**Calculated mean nearest-neighbour distance and ionisation energy for films with (11-20) faces**

This table gives calculated values of the mean nearest-neighbour distance and ionisation energy for 16 films with (11-20) faces. All calculations were carried out with LDA in SIESTA.

```
crystal	crystal structure	film	mean nearest-neighbour distance (Å)	ionisation energy (eV)
BaHfO2(11-20)	R3m	5.5 Å	2.0795	1.861
Ge2PbTe3(11-20)	–	13 Å, Pb at the surface	2.8921	4.366
GeSnTeSe(11-20)	R3m	4.2 Å	2.6792	4.837
In2CO(11-20)	P-6m2	7.7 Å	2.1616	4.885
GaInSb2(11-20)	P3m1	4.4 Å	2.6394	5.129
NiPtTe2(11-20)	R3m	3.9 Å	2.4857	5.190
InAs(11-20)	wurtzite	8.6 Å	2.6040	5.226
Al4PN3(11-20)	P3m1	4.9 Å	1.8908	5.226
ZnSiN2(11-20)	P3m1	7.6 Å	1.7555	5.338
ZnSnN2(11-20)	R3m	5.1 Å	1.9544	5.367
Zn2TeSe(11-20)	R3m	8.3 Å	2.4616	5.662
ZnHgTeSe(11-20)	P3m1	4.3 Å	2.4901	5.731
AlP(11-20)	wurtzite	5.8 Å	2.3293	5.743
CdHgSeS(11-20)	P3m1	6.4 Å	2.5080	5.800
MgZnSeS(11-20)	P3m1	12.1 Å	2.3714	6.114
KYF4(11-20)	R-3m	4.0 Å	2.1867	8.011
```

The ionisation energy and the mean nearest-neighbour distance do not appear to be related in any clear way for these crystals. KYF4(11-20) has the highest ionisation energy in the table, at 8.011 eV, whereas the lowest ionisation energy belongs to BaHfO2(11-20), at 1.861 eV.